Crystals of space group P-6m2: maximum zone-centre phonon frequency without LO shift, volume per atom, minimum optical phonon frequency and density

The maximum zone-centre phonon frequency without LO shift, volume per atom, minimum optical phonon frequency and density below were calculated for 9 crystals of space group P-6m2 with SevenNet-l3i5+D3(BJ), using SevenNet.

```
crystal	max. phonon at Γ, no LO shift (cm⁻¹)	volume per atom (Å³)	min. optical phonon at Γ (cm⁻¹)	density (g/cm³)
KCdHCO3	1429	13.65	-162	3.7
SnSiO4	1170	22.65	-124	2.6
Sc2AlInO6	764	11.81	-77	4.6
GaInCu2O4	711	12.46	27	6.3
YAlN2	650	13.91	-383	4.3
MoSeS	461	18.49	17	6.2
InS	286	26.72	18	4.6
InSe	213	29.77	17	5.4
InTe	191	34.93	19	5.8
```

Minimum optical phonon frequency ranges from -383 cm⁻¹ for YAlN2 to 27 cm⁻¹ for GaInCu2O4. A higher minimum optical phonon frequency tends to go with a higher density. Compare SnSiO4 with YAlN2. With -124 cm⁻¹, SnSiO4 has the higher minimum optical phonon frequency (against -383 cm⁻¹), yet its density of 2.6 g/cm³ is lower than the 4.3 g/cm³ of YAlN2. Replacing one element by its heavier group neighbours gives no steady trend in minimum optical phonon frequency: InS 18 cm⁻¹, InSe 17 cm⁻¹, InTe 19 cm⁻¹. In this table, a frequency below zero marks an imaginary mode and thus a structure that is not stable in this form.